For 10 crystals that contain zinc we give the longitudinal speed of sound, transverse speed of sound and refractive index. All values were computed with PBEsol using VASP 6.6.1.

| crystal | longitudinal speed of sound (km/s) | transverse speed of sound (km/s) | long-wavelength refractive index |
|---|---|---|---|
| K2MgZnF6 (Fm-3m) | 6.06 | 3.378 | 1.489 |
| Mg4ZnO5 (Immm) | 8.59 | 5.123 | 1.879 |
| Mg4ZnO5 (I4/mmm) | 8.62 | 5.152 | 1.887 |
| Mg3Zn2O5 (R-3m) | 7.70 | 4.316 | 1.960 |
| MgZnO2 (P-6m2) | 6.88 | 3.391 | 1.979 |
| ZnSiO3 (Imm2) | 7.97 | 4.212 | 2.019 |
| ZnGeO3 (R-3) | 6.47 | 3.001 | 2.101 |
| Mg3ZnSe4 (P-43m) | 4.46 | 2.136 | 2.301 |
| SrZnNF (P4/nmm) | 4.76 | 2.293 | 2.362 |
| MgZnSe2 (P6_3mc) | 4.39 | 2.168 | 2.447 |

MgZnSe2 has the highest refractive index in the table (2.447) and K2MgZnF6 the lowest (1.489). Where the transverse speed of sound is higher, the refractive index is mostly lower. Compare Mg3Zn2O5 with K2MgZnF6: the transverse speed of sound is 4.316 km/s and 3.378 km/s respectively, so Mg3Zn2O5 has the higher transverse speed of sound, yet its refractive index is higher (1.960 against 1.489).